For 13 crystals of space group C222, the table gives the density and mean nearest-neighbour distance as calculated with PBEsol. The calculations were run in GPAW. The mean atomic mass column does not come from the calculations but from the chemical formula.

```
crystal       density (g/cm³)  mean atomic mass (u)  mean nearest-neighbour distance (Å)
TaNb2Ge6                  9.3                  89.2                               2.6561
Ga8AgPt                   8.0                  86.1                               2.6003
Si2CO6                    2.6                  18.2                               1.4856
Si2GeO6                   2.8                  25.0                               1.6400
Cr2MoSi6                  5.5                  40.9                               2.4672
ZrHf3O8                   7.4                  62.9                               2.0606
Al8NiAgIr2                6.8                  63.9                               2.5360
Ga2InAs3                  5.4                  79.8                               2.4976
Sc2NbVAl4Sb4              6.1                  69.1                               2.7749
Na2Zn3GeAs4               4.8                  61.4                               2.6702
Ti2CO6                    2.5                  22.6                               1.5679
W2MoGe6                  11.1                  99.9                               2.6392
Zr2TiTaSi8                5.8                  53.0                               2.5878
```

Sc2NbVAl4Sb4 has the largest mean nearest-neighbour distance in the table, 2.7749 Å, and Si2CO6 the smallest, 1.4856 Å. Crystals with a larger mean nearest-neighbour distance mostly have a higher mean atomic mass as well. Na2Zn3GeAs4 and Ga2InAs3 go against this. The mean nearest-neighbour distance of Na2Zn3GeAs4 is larger (2.6702 Å against 2.4976 Å), but its mean atomic mass is lower than that of Ga2InAs3 (61.4 u against 79.8 u). Na2Zn3GeAs4 and W2MoGe6 are a useful pair here: almost the same mean nearest-neighbour distance (2.6702 Å versus 2.6392 Å), but a clearly different mean atomic mass (61.4 u versus 99.9 u).